## Results for films that contain iridium: calculated density of states near the Fermi level and work function

This table reports calculated density of states near the Fermi level and work function for 10 films that contain iridium. All values come from PBEsol calculations performed in CP2K 2026.2. The crystal structures used in these calculations had previously been relaxed with PBE.

```
crystal          crystal structure                     film  DOS within 0.2 eV of the Fermi level (states/eV per atom)  work function (eV)
Ti2NiIrGe2(100)             Pmn2_1                    7.7 Å                                                        0.8               4.555
CoIrSiGe(100)                 P2_1                   13.9 Å                                                        0.7               4.637
IrRu(11-20)                WC type                    9.6 Å                                                        1.4               4.873
ZrIr3(111)              Cu3Au type                    6.9 Å                                                        1.2               5.129
IrMo(001)                     Pmma                    9.7 Å                                                        0.9               5.263
Rh5Ir(100)                       –  13 Å, Rh at the surface                                                        1.4               5.359
Ir2Ru(0001)              CdI2 type                    6.7 Å                                                        1.3               5.502
NiCu3Ir(001)                     –  13 Å, Ir at the surface                                                        1.0               5.595
IrO2(100)                   rutile                    6.8 Å                                                        0.8               6.327
PtIrO4(100)                P-42_1m                    4.6 Å                                                        0.8               6.602
```

Among the crystals in the table, PtIrO4(100) has the largest work function, at 6.602 eV, and Ti2NiIrGe2(100) has the smallest work function, at 4.555 eV. Taken across the table, density of states near the Fermi level and work function vary without any evident pattern between them.